Calculations with PBE, run in CP2K 2026.2, supply the effective hole mass and minimum direct gap of the 9 crystals of two elements in the table. We take the geometries from an earlier relaxation with PBEsol.

```
crystal	structure	hole mass (mₑ)	minimum direct gap (eV)
GaN	wurtzite	0.447	1.90
Cs2S3	Cmc2_1	3.110	1.41
GaP	wurtzite	0.257	1.36
K2S3	Cmc2_1	2.240	1.36
SnO2	P4_2/mnm	1.503	0.91
Si5Ge	Pm	0.200	0.88
ZnO	wurtzite	0.436	0.80
Si9Sn	Imm2	0.270	0.43
GaAs	wurtzite	0.078	0.42
```

The effective hole mass and the minimum direct gap mostly rise together in this table. One exception involves K2S3 and GaN. Although K2S3 has the larger effective hole mass, with 2.240 mₑ against 0.447 mₑ, its minimum direct gap of 1.36 eV is smaller than that of GaN, 1.90 eV. The 3 crystals that contain gallium have a mean effective hole mass of 0.261 mₑ, the others one of 1.293 mₑ. GaAs has the smallest effective hole mass of the set and Cs2S3 the largest, with 0.078 mₑ and 3.110 mₑ.